The table lists 12 point defects in crystals that contain antimony with their maximum shift of a host atom and outward shift of the neighbours, calculated with LDA in VASP 6.6.1.

```
crystal     crystal structure                                                                                          defect  max. shift of a host atom (Å)  mean outward shift of neighbours (Å)
BaCa2Sb2                P-3m1                                                                    Ca vacancy, cell of 29 atoms                          0.377                                 0.142
BiSb3Te4S2                 Cm                                               Te-on-Sb antisite (site 2 of 3), cell of 30 atoms                          0.369                                 0.113
Sb4Te3S3                 C2/m                                                S-on-Sb antisite (site 2 of 2), cell of 30 atoms                          0.448                                 0.078
In2SbAs3                P-6m2                                                                    Sb vacancy, cell of 23 atoms                          0.158                                 0.020
Bi3SbSe6                    –                                        Bi-on-Se antisite (site 6 of 6), sheet, cell of 20 atoms                          0.107                                -0.039
Sb4Te3Se3                  Cm                                                      Sb vacancy (site 3 of 4), cell of 29 atoms                          0.211                                -0.059
Al6Sb2As3P               Pmm2                                                      As vacancy (site 2 of 3), cell of 23 atoms                          1.048                                -0.120
Ga3Sb2As                 P3m1       As-on-Sb antisite (site 1 of 2), +3% biaxial strain in the (0001) plane, cell of 24 atoms                          0.153                                -0.120
ScSnSbTe4                   –                                              Te vacancy (next to 3 Sb), sheet, cell of 27 atoms                          0.177                                -0.159
Ga6Sb5P                    Cm                                               Ga-on-Sb antisite (site 5 of 5), cell of 24 atoms                          0.195                                -0.166
Al2SbAs                   R3m  Al vacancy (next to 3 As and 1 Sb), +1.5% biaxial strain in the (0001) plane, cell of 51 atoms                          0.727                                -0.188
GaAlSb2                   R3m                                            Sb vacancy (next to 3 Al and 1 Ga), cell of 27 atoms                          0.503                                -0.463
```

Sorting the crystals by outward shift of the neighbours gives no clear pattern in their maximum shift of a host atom. Among these crystals, the Sb vacancy in GaAlSb2 has the smallest outward shift of the neighbours, -0.463 Å, while that of the Ca vacancy in BaCa2Sb2 is largest, 0.142 Å. A mean outward shift of the neighbours of -0.257 Å holds for the 3 crystals that contain aluminium, against -0.021 Å for the rest.